The mean nearest-neighbour distance, bulk modulus and elastic constant C44 of selected crystals that contain cobalt, as calculated

What follows is a table of mean nearest-neighbour distance, bulk modulus and elastic constant C44 for 17 crystals that contain cobalt, computed with MACE at the MACE-MPA-0 level.

```
crystal      structure  mean nearest-neighbour distance (Å)  bulk modulus (GPa)  C44 (GPa)
BaCo2SbAsO8         R3                               1.9423                  56       23.9
HfCo3C2         P6/mmm                               2.1154                 316      208.9
Mg2ZnCoO4         P4mm                               2.1379                 154       90.0
TiCoSi2Ge2         R3m                               2.4013                 115       86.7
MnFe2Co          P-6m2                               2.4604                 152       52.0
Nb2Co8CuMo       P-4m2                               2.4706                 205       86.8
NbCo4Mo          F-43m                               2.4892                 212       69.5
Co3Pd             R-3m                               2.4953                 188       85.0
NbCo6W           P-6m2                               2.5010                 249       88.4
TiTaNb2Co8         R3m                               2.5052                 221       67.3
TiNbCo4          F-43m                               2.5104                 203       74.9
HfCo2Cu           P3m1                               2.5207                 114       27.1
FeCoIrSi         F-43m                               2.5253                 245      108.5
MnCoIrSi         F-43m                               2.5320                 227      113.8
Co2Ir           I4/mmm                               2.5324                 254      163.8
Co3CuAg2          P3m1                               2.5659                 127       33.4
ZrCoGe2         P4/nmm                               2.5728                 132       88.4
```

The elastic constant C44 is highest for HfCo3C2, with 208.9 GPa, and lowest for BaCo2SbAsO8, with 23.9 GPa. As a rule, though not without exceptions, the crystals whose bulk modulus is higher are also those whose elastic constant C44 is higher. One departure from this trend is TiTaNb2Co8: its bulk modulus of 221 GPa is higher than that of ZrCoGe2 (132 GPa), yet its elastic constant C44, 67.3 GPa, is lower than the 88.4 GPa of ZrCoGe2. A further exception is NbCo4Mo, which has a higher bulk modulus than Mg2ZnCoO4 (212 GPa against 154 GPa), yet its elastic constant C44, at 69.5 GPa, is lower than that of Mg2ZnCoO4, which is 90.0 GPa.